Maximum shift of a host atom and defect formation energy, calculated with PET-OMat-S+D3(BJ) in UPET, for 9 point defects in crystals that contain sulfur. Values are below.

| crystal | crystal structure | defect | max. shift of a host atom (Å) | defect formation energy (eV) |
|---|---|---|---|---|
| ZrHf2Se5S | P3m1 | Hf vacancy (site 2 of 2), cell of 35 atoms | 0.1 | 7.05 |
| HfSeS | P2/m | Se-on-Hf antisite (next to 4 S and 2 Se), −3% biaxial strain in the (100) plane, cell of 24 atoms | 0.0 | 5.67 |
| Al2SeS | P-6m2 | S vacancy, +1.5% biaxial strain in the (0001) plane, cell of 31 atoms | 0.1 | 4.08 |
| ReTeS | F-43m | S vacancy, cell of 23 atoms | 0.0 | 3.72 |
| Ga3InSe2S2 | P3m1 | Se vacancy (site 1 of 2), cell of 31 atoms | 0.3 | 2.79 |
| PtSnSe2S2 | P3m1 | S vacancy (next to 3 Pt), cell of 23 atoms | 0.1 | 2.27 |
| SbSI | Pnma | Sb vacancy, cell of 23 atoms | 0.9 | 2.27 |
| In4Se3S | P3m1 | In vacancy (site 2 of 4), cell of 31 atoms | 1.3 | 2.27 |
| Rb2S | Pnma | Rb vacancy (3-fold site), cell of 23 atoms | 0.3 | 0.32 |

For defect formation energy, the Hf vacancy in ZrHf2Se5S is at the top with 7.05 eV and the Rb vacancy in Rb2S at the bottom with 0.32 eV. Crystals with a larger maximum shift of a host atom mostly have a lower defect formation energy. Not without exceptions. Not all pairs follow. For the Hf vacancy in ZrHf2Se5S, maximum shift of a host atom is 0.1 Å and defect formation energy is 7.05 eV. For the S vacancy in ReTeS, maximum shift of a host atom is 0.0 Å and defect formation energy is 3.72 eV. So the larger maximum shift of a host atom comes with the higher defect formation energy here. A further exception is the Se vacancy in Ga3InSe2S2 versus the S vacancy in PtSnSe2S2. The Se vacancy in Ga3InSe2S2 has maximum shift of a host atom 0.3 Å and defect formation energy 2.79 eV. The S vacancy in PtSnSe2S2 has maximum shift of a host atom 0.1 Å and defect formation energy 2.27 eV. The larger maximum shift of a host atom goes with the higher defect formation energy here too. 6 crystals contain selenium. Their mean defect formation energy is 4.02 eV. The others average 2.10 eV.